# Band gaps of crystals of space group R3m that contain sulfur

Calculated band gaps are given for 8 crystals of space group R3m that contain sulfur. The calculations were done with r2SCAN in VASP 6.6.1. For the structures, an earlier relaxation with PBE was used. The column of mean atomic mass comes from the formula, not from the calculations.

```
crystal     band gap (eV)  mean atomic mass (u)
LiZrS2               0.00                    41
NaZrS2               0.00                    45
CdNiS2               0.00                    59
AgRuSO               0.00                    64
MgPbS2               1.28                    74
Sn2Pb2SeS3           0.21                   103
SnPbSeS              0.25                   109
Pb7Se3S4             0.72                   130
```

A mean band gap of 0.61 eV is obtained for the 4 crystals that contain lead. The remaining crystals give 0.00 eV. A tendency is seen between band gap and mean atomic mass. Where the band gap is larger, the mean atomic mass is mostly higher too. One exception is MgPbS2 compared with SnPbSeS: MgPbS2 has the larger band gap of the two (1.28 eV against 0.25 eV), yet its mean atomic mass is lower (74 u against 109 u).